**Computed density, band gap, density of states near the Fermi level and volume per atom of crystals of two elements**

Below are density, band gap, density of states near the Fermi level and volume per atom for 15 crystals of two elements. Every value comes from PBE+U calculations done in VASP 6.6.1.

| crystal | structure | density (g/cm³) | band gap (eV) | DOS within 0.2 eV of the Fermi level (states/eV per atom) | volume per atom (Å³) |
|---|---|---|---|---|---|
| HfB2 | P6/mmm | 11.1 | 0.00 | 0.1 | 9.94 |
| MgB2 | P6/mmm | 2.6 | 0.00 | 0.2 | 9.60 |
| CuSe | P4_2/mmc | 5.4 | 0.00 | 0.4 | 21.78 |
| CuS | P4_2/mmc | 4.3 | 0.00 | 0.4 | 18.34 |
| LuS | rock salt | 8.8 | 0.00 | 0.4 | 19.44 |
| GdS | rock salt | 7.1 | 0.00 | 0.4 | 22.04 |
| CuO | P4_2/mmc | 6.0 | 0.00 | 0.5 | 10.92 |
| NbO2 | P4_2/mnm | 5.6 | 0.00 | 0.5 | 12.26 |
| LaS | rock salt | 5.6 | 0.00 | 0.6 | 25.39 |
| YAl2 | cubic Laves | 3.9 | 0.00 | 0.6 | 20.34 |
| VO2 | P4_2/mnm | 4.5 | 0.00 | 0.6 | 10.23 |
| FeO | rock salt | 6.0 | 0.00 | 0.6 | 9.99 |
| ZrS | rock salt | 5.7 | 0.00 | 0.7 | 17.86 |
| HoBi | rock salt | 9.5 | 0.00 | 1.5 | 32.72 |
| CoO | rock salt | 6.5 | 0.00 | 2.0 | 9.57 |

No clear relation between density of states near the Fermi level and volume per atom shows up in this table.